**Crystals that contain tungsten and their Young's modulus and bulk modulus**

SevenNet 0.13.0 calculations with SevenNet-0 supplied the Young's modulus and bulk modulus of the 7 crystals that contain tungsten tabulated below. Only the formula is needed for the mean atomic mass, which is therefore not a result of the calculations.

| crystal | Young's modulus (GPa) | mean atomic mass (u) | bulk modulus (GPa) |
|---|---|---|---|
| TaW3Mo2 (Amm2) | 95 | 154.06 | 275.98 |
| TaWMo2 (Heusler) | 127 | 139.17 | 253.48 |
| NbW3 (Cmmm) | 70 | 161.11 | 250.48 |
| Hf3WO8 (P1) | 174 | 70.61 | 155.26 |
| TiWO5 (Pmm2) | 161 | 44.53 | 151.09 |
| BeWO4 (F-43m) | 68 | 42.81 | 76.79 |
| WGeO5 (Pmc2_1) | 60 | 48.07 | 33.60 |

The bulk modulus ranges from 33.60 GPa for WGeO5 to 275.98 GPa for TaW3Mo2. In most cases, a crystal whose bulk modulus is higher also has a higher mean atomic mass. Against the trend, TaW3Mo2 combines a higher bulk modulus than NbW3 (275.98 GPa versus 250.48 GPa) with a lower mean atomic mass (154.06 u versus 161.11 u). A mean bulk modulus of 104.19 GPa holds for the 4 crystals that contain oxygen. For the remaining crystals it is 259.98 GPa.